## Data on density and mean nearest-neighbour distance for crystals of space group Pm-3m

Using GPAW with WC, we calculated the density and mean nearest-neighbour distance of 14 crystals of space group Pm-3m, and the results are collected in the table. The mean atomic mass needs no calculation beyond the formula itself.

```
crystal	density (g/cm³)	mean atomic mass (u)	mean nearest-neighbour distance (Å)
Te	6.79	128	3.1490
Sn	7.08	119	3.0303
Sr4SeS3	3.96	66	3.0191
Pb4SeS3	7.90	125	2.9773
Te3Se5	6.42	97	2.9300
Sr3SnO	4.97	80	2.7625
As	6.33	75	2.6983
Lu3InC	10.32	130	2.5533
Si	2.91	28	2.5210
Sc3InN	5.09	53	2.3902
Li3BrO	3.09	23	2.1520
Mn3GaC	7.59	49	2.0453
ZnFe3C	7.77	49	2.0252
ZnCo3C	8.33	51	2.0037
```

Among all entries, Te shows the largest mean nearest-neighbour distance (3.1490 Å) and ZnCo3C the smallest (2.0037 Å). Crystals with a higher mean atomic mass mostly have a larger mean nearest-neighbour distance as well, though not without exceptions. Consider Lu3InC and Sr4SeS3. Although the mean atomic mass of Lu3InC is higher (130 u against 66 u), its mean nearest-neighbour distance is smaller: 2.5533 Å against 3.0191 Å.